**Calculated maximum atomic spin moment and distance to the site's neighbours of point defects in crystals that contain titanium**

Values of maximum atomic spin moment and distance to the site's neighbours for 12 point defects in crystals that contain titanium are given below. They were calculated with the unnamed code at the PBE level.

| crystal | crystal structure | defect | max. spin moment of an atom (μB) | mean distance to neighbours (Å) |
|---|---|---|---|---|
| PbTiO3 | Cmm2 | N-doped, −2.4% biaxial strain in the (110) plane, cell of 40 atoms | 0.486 | 2.0155 |
| Ti2Br3Cl3 | – | Sn-doped, sheet, cell of 32 atoms | 0.788 | 2.8583 |
| TiTaV2C4 | P2/c | 12.5% Cr | 1.269 | 2.1123 |
| TiTaO4 | I4_1md | 25% Mn | 3.903 | 2.1189 |
| BaTi2PbO6 | Imm2 | 12.5% Fe | 2.811 | 1.8596 |
| HfTiSi2 | Pmc2_1 | Mn-doped, cell of 32 atoms | 2.904 | 2.6713 |
| ZrHfTi2O8 | Pmm2 | P-doped, cell of 24 atoms | 0.453 | 2.7039 |
| TiCl3 | – | Sn-doped, sheet, cell of 32 atoms | 0.763 | 2.7617 |
| TiAl2CoPt2 | Amm2 | W-doped, cell of 36 atoms | 0.464 | 2.7600 |
| MgTiSnTe4 | – | Al-doped, sheet, cell of 28 atoms | 0.595 | 2.8157 |
| ZrTi3O8 | C222 | N-doped, cell of 36 atoms | 0.543 | 2.0770 |
| TiO2 | P3_121 | F-doped, cell of 27 atoms | 0.165 | 1.9647 |

Knowing the maximum atomic spin moment of a crystal here says little about its distance to the site's neighbours. Mean distance to the site's neighbours: 2.1233 Å for the 6 crystals that contain oxygen, 2.6632 Å for the rest.